This entry gives the calculated change in volume per atom and distance to the site's neighbours for 17 lead-doped crystals, obtained with PBEsol in Quantum ESPRESSO.

| crystal | crystal structure | defect | change in volume (%) | mean distance to neighbours (Å) |
|---|---|---|---|---|
| Ba2AgSb | Heusler | Pb-doped, cell of 32 atoms | 0.19 | 3.5854 |
| Ti2InN | P6_3/mmc | Pb-doped, cell of 32 atoms | 0.46 | 3.0100 |
| GaInSb2 | P3m1 | Pb-doped, cell of 36 atoms | 1.10 | 2.9034 |
| AlGa2InO6 | R3 | Pb-doped, cell of 40 atoms | 1.24 | 2.3136 |
| Al2GaInSb4 | Cm | Pb-doped, cell of 32 atoms | 1.24 | 2.9255 |
| Ca2AlCd2As | P-6 | Pb-doped, cell of 36 atoms | 1.31 | 3.0852 |
| InAs | zinc blende | Pb-doped, cell of 32 atoms | 1.32 | 2.7365 |
| Ga2In3As4P | R3m | Pb-doped, cell of 30 atoms | 1.48 | 2.6927 |
| SrAl2InAs | P3m1 | Pb-doped, cell of 30 atoms | 1.66 | 2.8614 |
| V | bcc | Pb-doped, cell of 54 atoms | 1.73 | 2.7582 |
| YSc2N3 | I4/mmm | Pb-doped, cell of 30 atoms | 2.32 | 2.4712 |
| AgAuF4 | I4/mcm | Pb-doped, cell of 24 atoms | 2.49 | 2.5068 |
| Al2In3P5 | R3m | Pb-doped, cell of 30 atoms | 2.49 | 2.7260 |
| GaB4P2N3 | R3m | Pb-doped, cell of 40 atoms | 2.98 | 2.1368 |
| Al2GaN3 | Cmc2_1 | Pb-doped, cell of 24 atoms | 4.95 | 2.2208 |
| CuInS2 | I-42d | Pb-doped, cell of 32 atoms | 5.12 | 2.7725 |
| Li2TaNbO6 | R3 | Pb-doped, cell of 40 atoms | 5.68 | 2.5014 |

As a rule, the distance to the site's neighbours is smaller where the change in volume per atom is larger, with some exceptions. Pb-doped CuInS2 runs against this trend. Its change in volume per atom is larger than that of Pb-doped AlGa2InO6 (5.12 % against 1.24 %), yet its distance to the site's neighbours is larger (2.7725 Å against 2.3136 Å). Of all entries, Pb-doped Ba2AgSb has the largest distance to the site's neighbours (3.5854 Å) and Pb-doped GaB4P2N3 the smallest distance to the site's neighbours (2.1368 Å). A mean distance to the site's neighbours of 3.1381 Å holds for the 3 crystals that contain antimony, against 2.6281 Å for the rest.